## Table of ionisation energy, minimum direct gap, mean nearest-neighbour distance and electron affinity for films with (010) faces

Calculations with r2SCAN in the unnamed plane-wave code give the ionisation energy, minimum direct gap, mean nearest-neighbour distance and electron affinity for each of the 15 films with (010) faces in the table.

```
crystal          crystal structure    film  ionisation energy (eV)  minimum direct gap (eV)  mean nearest-neighbour distance (Å)  electron affinity (eV)
NaCdSb(010)                   Pnma   4.7 Å                    3.94                    0.899                               2.8947                    3.04
Ge2SnTe2S(010)                  Cm   8.4 Å                    4.83                    1.208                               2.5869                    3.89
AlGaIn2Sb4(010)                 Cm   6.8 Å                    4.89                    0.683                               2.7066                    4.52
RuAs2(010)                    Pnnm  15.4 Å                    5.19                    0.480                               2.4276                    4.87
ZnHg2Te3(010)                 Imm2   6.7 Å                    5.20                    1.301                               2.7006                    3.90
ZnPbO2(010)                 P2_1/m   5.5 Å                    5.30                    3.046                               1.9192                    2.41
AlGa3PN3(010)                   Cm   5.0 Å                    5.53                    1.713                               1.9256                    3.82
AlGaAsP(010)                    Cm  11.8 Å                    5.57                    1.892                               2.3677                    4.18
Al4GaAs5(010)                   Cm   8.0 Å                    5.58                    1.734                               2.4298                    4.09
SrN6(010)                     Fddd  11.5 Å                    5.84                    4.061                               1.3795                    1.92
Nb2O5(010)                    Pmmn  19.3 Å                    6.09                    2.263                               1.8569                    4.43
PbSO3(010)                  P2_1/m  10.6 Å                    6.31                    3.490                               1.7175                    2.82
MgZn2O3(010)                Cmc2_1  17.0 Å                    6.41                    2.146                               1.9327                    4.26
SrSnS3(010)                   Pnma   3.9 Å                    6.79                    3.046                               2.4930                    3.77
MgWO4(010)                    P2/c  11.5 Å                    7.31                    4.010                               1.8556                    3.30
```

There is a general trend in the table. When the ionisation energy is higher, the minimum direct gap is in most cases larger as well. Not every pair follows the tendency. SrSnS3(010) has the higher ionisation energy (6.79 eV, compared with 5.84 eV for SrN6(010)), yet its minimum direct gap is smaller (3.046 eV, compared with 4.061 eV). Of the crystals in the table, SrN6(010) has the largest minimum direct gap (4.061 eV) and RuAs2(010) has the smallest minimum direct gap (0.480 eV).